The table lists the minimum direct gaps of 12 crystals that contain thallium, calculated with PBE0@PBE in GPAW. We use crystal structures that PBE relaxed beforehand. The formula alone fixes the mean atomic mass, so this column does not depend on the calculations.

| crystal | mean atomic mass (u) | minimum direct gap (eV) |
|---|---|---|
| LiTlF4 (R-3m) | 47.9 | 5.6 |
| CsTlCl2 (P-3m1) | 102.0 | 5.4 |
| LaTlCdMoO6 (F-43m) | 64.8 | 5.1 |
| YTl2AuCl6 (Fm-3m) | 90.7 | 4.5 |
| TlSbO3 (R-3) | 74.8 | 4.1 |
| TlCl (rock salt) | 119.9 | 4.0 |
| TlBr (rock salt) | 142.1 | 3.6 |
| LuTlO2 (R-3m) | 102.8 | 3.1 |
| TlReS4 (I4_1/amd) | 86.5 | 2.5 |
| Tl2SnPbI6 (P4/mmm) | 149.6 | 2.0 |
| Tl3PBr6 (Fm-3m) | 112.4 | 1.8 |
| TlBiTe2 (R-3m) | 167.1 | 1.2 |

Of all entries, LiTlF4 has the largest minimum direct gap, at 5.6 eV, and TlBiTe2 the smallest minimum direct gap, at 1.2 eV. As a rule, the minimum direct gap is smaller where the mean atomic mass is higher. The tendency does not hold for CsTlCl2 and TlSbO3. Although CsTlCl2 has a higher mean atomic mass (102.0 u against 74.8 u), its minimum direct gap is larger than that of TlSbO3 (5.4 eV against 4.1 eV). With 102.0 u and 102.8 u, CsTlCl2 and LuTlO2 almost match in mean atomic mass, yet they reach a minimum direct gap of 5.4 eV and 3.1 eV. Splitting the table, we find a mean minimum direct gap of 4.6 eV for the 3 crystals that contain chlorine and of 3.2 eV for all others.